Results for crystals of two elements: minimum direct gap and density

All values in the table come from rSCAN calculations in VASP 6.6.1, and they cover the minimum direct gap and density of 10 crystals of two elements.

<table>
<tr><th>crystal</th><th>minimum direct gap (eV)</th><th>density (g/cm³)</th></tr>
<tr><td>FeAs2 (Pnnm)</td><td>0.66</td><td>7.6</td></tr>
<tr><td>CdF2 (fluorite)</td><td>4.23</td><td>6.4</td></tr>
<tr><td>LaN (wurtzite)</td><td>1.76</td><td>5.8</td></tr>
<tr><td>Y2O3 (P-3m1)</td><td>5.18</td><td>5.6</td></tr>
<tr><td>ZnF2 (rutile)</td><td>4.20</td><td>5.0</td></tr>
<tr><td>GeO2 (P3_121)</td><td>4.16</td><td>4.3</td></tr>
<tr><td>ZnS (P6_3mc)</td><td>2.74</td><td>4.1</td></tr>
<tr><td>P3N5 (Imm2)</td><td>3.94</td><td>3.7</td></tr>
<tr><td>TiO2 (P3_121)</td><td>3.95</td><td>2.2</td></tr>
<tr><td>CaC2 (I4/mmm)</td><td>2.71</td><td>2.2</td></tr>
</table>

I can't see any clear relation between the minimum direct gap and the density in this table.